### Computed volume per atom and density for a set of crystals that contain copper

The table lists the volume per atom and density of 17 crystals that contain copper, which I calculated with RPBE in VASP 6.6.1. The mean atomic mass is not a calculated result but follows from the formula.

```
crystal      structure  volume per atom (Å³)  density (g/cm³)  mean atomic mass (u)
Ta3Cu           I4/mmm                  17.3             14.5                151.60
CuAu              R-3m                  15.8             13.7                130.26
Cu3Au       Cu3Au type                  14.0             11.5                 96.90
CuI        zinc blende                  29.8              5.3                 95.22
NbCu         rock salt                  17.2              7.5                 78.23
ZrCu         rock salt                  19.9              6.5                 77.39
SrCu2As2        I4/mmm                  20.2              6.0                 72.91
ZnCu         CsCl type                  13.6              7.9                 64.46
Cu3SbS4          I-42m                  20.8              4.4                 55.08
Cu3N         ReO3 type                  14.6              5.8                 51.16
Cu2O             Pn-3m                  13.8              5.7                 47.70
Cu3O2           I4/mmm                  12.7              5.8                 44.53
CuO        zinc blende                  12.1              5.5                 39.77
CuO           P4_2/mmc                  11.7              5.7                 39.77
CuO          rock salt                   9.9              6.7                 39.77
Al2Cu           P4/mmm                  16.8              3.9                 39.17
Al2Cu     antifluorite                  16.5              3.9                 39.17
```

Broadly, the mean atomic mass rises with the density across the table, though not in every case. One exception is CuO (rock salt): its density is higher than that of CuI (6.7 g/cm³ against 5.3 g/cm³), yet its mean atomic mass is lower (39.77 u against 95.22 u). The lower density of CuI comes from the room its atoms occupy. Its volume per atom is 29.8 Å³, compared with 9.9 Å³ for CuO (rock salt), and this outweighs its heavier atoms. The densities here come from RPBE, which usually gives slightly too large volumes and therefore slightly too low densities.